## Gap between filled and empty levels, distance to the site's neighbours and change in volume per atom of tellurium-doped crystals: calculated values

The table lists the gap between filled and empty levels, distance to the site's neighbours and change in volume per atom of 7 tellurium-doped crystals, calculated with r2SCAN+rVV10 in the unnamed code.

| crystal | crystal structure | defect | gap between filled and empty levels (eV) | mean distance to neighbours (Å) | change in volume (%) |
|---|---|---|---|---|---|
| GeO2 | rutile | Te-doped, cell of 24 atoms | 0.95 | 2.09 | 6.9 |
| SiC | P3m1 | Te-doped, cell of 40 atoms | 0.00 | 2.13 | 2.8 |
| Ge | P6_3/mmc | Te-doped, cell of 72 atoms | 0.00 | 2.73 | 1.8 |
| PbI2 | P3m1 | Te-doped, cell of 36 atoms | 0.04 | 3.11 | −1.0 |
| GaSb | zinc blende | Te-doped, cell of 32 atoms | 0.00 | 2.99 | 3.8 |
| InP | zinc blende | Te-doped, cell of 32 atoms | 0.00 | 2.73 | 1.8 |
| B | R-3m | Te-doped, cell of 48 atoms | 0.00 | 2.21 | 5.9 |

Among these crystals, the change in volume per atom was largest for Te-doped GeO2, with 6.9 %, and smallest for Te-doped PbI2, with −1.0 %. Across the table, the change in volume per atom mostly decreased where the distance to the site's neighbours increased.

One deviation concerned Te-doped GaSb and Te-doped Ge. Although Te-doped GaSb had the larger distance to the site's neighbours, with 2.99 Å against 2.73 Å, its change in volume per atom (3.8 %) was larger than that of Te-doped Ge (1.8 %). The change in volume per atom of Te-doped GeO2 (6.9 %) and that of Te-doped SiC (2.8 %) differed clearly, although their distance to the site's neighbours was nearly the same, at 2.09 Å and 2.13 Å.